## Crystals that contain sulfur and their calculated minimum direct gap and effective electron mass

The table lists the minimum direct gap and effective electron mass of 8 crystals that contain sulfur, calculated with PBE in GPAW. Structural relaxation preceded the calculations and was carried out with r2SCAN. The mean atomic mass requires no calculation, since it is fixed by the chemical formula.

```
crystal     structure  mean atomic mass (u)  minimum direct gap (eV)  electron mass (mₑ)
BeS          P4_2/mnm                    21                     4.90                 0.6
ZnS            P6_3mc                    49                     2.16                 0.2
P2S5             Fdd2                    32                     1.56                 0.7
Zn4CdSe4S        Imm2                    72                     1.24                 0.1
Pb6TeSe3S2         P2                   139                     0.52                 0.2
Al2Hg3S6           R3                    77                     1.14                 0.2
Zn3Al2S6           R3                    40                     2.58                 0.2
Ca2SO          P4/mmm                    32                     2.33                 0.4
```

The effective electron mass ranges from 0.1 mₑ for Zn4CdSe4S to 0.7 mₑ for P2S5. For the majority of entries, a larger effective electron mass is accompanied by a lower mean atomic mass. Pb6TeSe3S2 and Zn4CdSe4S depart from this tendency. Pb6TeSe3S2 has the larger effective electron mass (0.2 mₑ against 0.1 mₑ), yet its mean atomic mass (139 u) is higher than that of Zn4CdSe4S (72 u). A mean effective electron mass of 0.2 mₑ is found for the 3 crystals that contain zinc, against 0.4 mₑ for the rest.